Calculated values of volume per atom, product of resistivity and mean free path and density of states near the Fermi level, crystals of space group P3m1

For 12 crystals of space group P3m1, the volume per atom, product of resistivity and mean free path and density of states near the Fermi level were calculated with PBEsol in VASP. The results are given below.

```
crystal    volume per atom (Å³)  resistivity × mean free path (×10⁻¹⁶ Ω m²)  DOS within 0.2 eV of the Fermi level (states/eV per atom)
CoNi2Cu                  10.620                                         6.5                                                      1.150
CoNi3SiGe                10.924                                        10.6                                                      0.574
Ni3PdSiGe                11.849                                         8.9                                                      0.552
HfNbMo2C2                13.397                                        19.7                                                      0.446
CuAuBiSb                 21.898                                         9.8                                                      0.389
HfTaVC3                  10.627                                        16.9                                                      0.279
Al2CuAg                  14.980                                        10.9                                                      0.272
Al3SbN2                  14.840                                        23.0                                                      0.169
In3AsN2                  19.100                                        49.2                                                      0.163
Al3PN2                   13.222                                        32.3                                                      0.136
In3PN2                   18.368                                        66.7                                                      0.124
Ga3PN2                   13.953                                        67.2                                                      0.069
```

There is an inverse tendency: where the product of resistivity and mean free path is larger, the density of states near the Fermi level is usually lower. The tendency does not hold for HfNbMo2C2 and Al2CuAg. Although HfNbMo2C2 has a larger product of resistivity and mean free path (19.7 ×10⁻¹⁶ Ω m² against 10.9 ×10⁻¹⁶ Ω m²), its density of states near the Fermi level is higher (0.446 states/eV per atom against 0.272 states/eV per atom). Splitting the table, the 3 crystals that contain phosphorus give a mean product of resistivity and mean free path of 55.4 ×10⁻¹⁶ Ω m² and the others a mean of 17.3 ×10⁻¹⁶ Ω m². The largest and smallest values of product of resistivity and mean free path are found for Ga3PN2 (67.2 ×10⁻¹⁶ Ω m²) and CoNi2Cu (6.5 ×10⁻¹⁶ Ω m²) respectively.